Calculated substitution energy and change in volume per atom for point defects in crystals that contain nitrogen

Using VASP with PBEsol, the substitution energy and change in volume per atom of 11 point defects in crystals that contain nitrogen were calculated, and they are listed in the following table.

```
crystal	crystal structure	defect	substitution energy (eV)	change in volume (%)
Si3Sn3N8	P-6	Bi-doped, cell of 28 atoms	5.93	5.7
Zr2TaNbN4	Pmm2	Sb-doped, cell of 32 atoms	5.72	2.1
Al2GaN3	I4/mmm	C-doped, cell of 30 atoms	3.88	0.9
In3TlN4	P3m1	Hg-doped, cell of 32 atoms	3.21	0.6
In3P2N	Pm	C-doped, cell of 24 atoms	2.23	0.3
TiN	rock salt	Al-doped, cell of 32 atoms	1.62	-0.6
Ti4BS2N	P-3m1	C-doped, cell of 32 atoms	1.57	0.3
MgTiIn2N4	P-6m2	Cd-doped, cell of 32 atoms	1.53	0.4
ZrN	NiAs type	Nb-doped, cell of 36 atoms	1.25	-0.7
ZrHf2TiN4	Pmmm	O-doped, cell of 32 atoms	-1.25	0.1
Sc3InN4	Cmmm	Al-doped, cell of 32 atoms	-2.54	-2.1
```

The change in volume per atom and the substitution energy tend to rise together: a larger change in volume per atom usually goes with a higher substitution energy. Cd-doped MgTiIn2N4 and Al-doped TiN break the pattern. The change in volume per atom is 0.4 % for Cd-doped MgTiIn2N4 and -0.6 % for Al-doped TiN, yet the substitution energy of Cd-doped MgTiIn2N4, 1.53 eV, is lower than the 1.62 eV of Al-doped TiN. The largest change in volume per atom belongs to Bi-doped Si3Sn3N8, at 5.7 %, while Al-doped Sc3InN4 has the smallest, at -2.1 %. The defect energies are for neutral defects, with atoms exchanged with the pure elements.